Point defects in crystals that contain zirconium: maximum gap near the Fermi level and maximum atomic spin moment

The maximum gap near the Fermi level and maximum atomic spin moment of 6 point defects in crystals that contain zirconium were computed at the WC level with SIESTA 5.4.2. The table below collects the results. Before these calculations, the structures had been relaxed with r2SCAN.

<table>
<tr><th>crystal</th><th>crystal structure</th><th>defect</th><th>max. gap near the Fermi level (eV)</th><th>max. spin moment of an atom (μB)</th></tr>
<tr><td>Zr3HfO8</td><td>I-42m</td><td>Ta-doped, cell of 48 atoms</td><td>3.7</td><td>0.62</td></tr>
<tr><td>ZrO2</td><td>Pca2_1</td><td>Y-doped, cell of 24 atoms</td><td>3.5</td><td>0.34</td></tr>
<tr><td>Zr3SiO8</td><td>Cmmm</td><td>Zr vacancy (site 1 of 2), cell of 23 atoms</td><td>1.9</td><td>0.84</td></tr>
<tr><td>Zr3GeO8</td><td>I-42m</td><td>Sc-doped, cell of 24 atoms</td><td>3.9</td><td>0.11</td></tr>
<tr><td>ZrTi3O8</td><td>P2/m</td><td>O vacancy (site 2 of 4), cell of 47 atoms</td><td>2.0</td><td>0.29</td></tr>
<tr><td>ZrHfTiGeO8</td><td>I-4</td><td>Cu interstitial, cell of 25 atoms</td><td>1.6</td><td>0.69</td></tr>
</table>

The Zr vacancy in Zr3SiO8 had the largest maximum atomic spin moment in the table (0.84 μB), and Sc-doped Zr3GeO8 had the smallest maximum atomic spin moment (0.11 μB). Maximum gap near the Fermi level and maximum atomic spin moment tended to move in opposite directions: where the maximum gap near the Fermi level was larger, the maximum atomic spin moment was mostly smaller. Ta-doped Zr3HfO8 was an exception when compared with the O vacancy in ZrTi3O8. Its maximum gap near the Fermi level was larger, 3.7 eV against 2.0 eV, and yet its maximum atomic spin moment was larger, 0.62 μB against 0.29 μB.